# Computed distance to the site's neighbours, substitution energy and change in volume per atom for lead-doped crystals

For 17 lead-doped crystals, the table lists the distance to the site's neighbours, substitution energy and change in volume per atom as computed with MACE-MPA-0. I ran all calculations in MACE.

```
crystal,crystal structure,defect,mean distance to neighbours (Å),substitution energy (eV),change in volume (%)
SiO2,P3_221,"Pb-doped, cell of 27 atoms",2.04,7.58,5.2
InGaZnO4,R3m,"Pb-doped, cell of 28 atoms",2.17,3.53,4.7
AlGa2N3,Cmc2_1,"Pb-doped, cell of 24 atoms",2.18,5.72,5.0
Al2In3N5,R3m,"Pb-doped, cell of 40 atoms",2.20,1.53,0.9
Ba3Na2SrLi2H12,P-4m2,"Pb-doped, cell of 40 atoms",2.26,4.07,8.1
InAlN2,R3m,"Pb-doped, cell of 28 atoms",2.29,3.98,4.5
Sc2InN3,Amm2,"Pb-doped, cell of 24 atoms",2.31,1.97,2.0
HfTiN2,Cmmm,"Pb-doped, cell of 24 atoms",2.39,7.15,5.0
NaScO2,R-3m,"Pb-doped, +4.5% biaxial strain in the (0001) plane, cell of 28 atoms",2.60,2.85,2.8
GaIn2P3,P3m1,"Pb-doped, cell of 24 atoms",2.67,1.33,1.2
Al3AsP2,Imm2,"Pb-doped, cell of 30 atoms",2.68,2.18,2.2
Cu2ZnSnS4,I-42m,"Pb-doped, cell of 32 atoms",2.76,1.57,3.6
InCd2AgS4,I-42m,"Pb-doped, cell of 40 atoms",2.76,1.24,1.5
GeSn,P3m1,"Pb-doped, cell of 24 atoms",2.85,0.54,3.0
In3Sb2As,P3m1,"Pb-doped, cell of 24 atoms",2.91,0.74,1.2
In2CuAgTe4,I-4,"Pb-doped, cell of 32 atoms",3.06,0.68,1.4
Mg5Al3,Amm2,"Pb-doped, cell of 64 atoms",3.16,0.13,1.2
```

In terms of distance to the site's neighbours, Pb-doped Mg5Al3 (3.16 Å) and Pb-doped SiO2 (2.04 Å) mark the two ends of the set. As a rule, though not without exceptions, the crystals with a larger distance to the site's neighbours are those whose substitution energy is lower. Compare Pb-doped HfTiN2 and Pb-doped InGaZnO4. The distance to the site's neighbours of Pb-doped HfTiN2 is larger (2.39 Å against 2.17 Å), but its substitution energy is higher (7.15 eV against 3.53 eV), contrary to the tendency.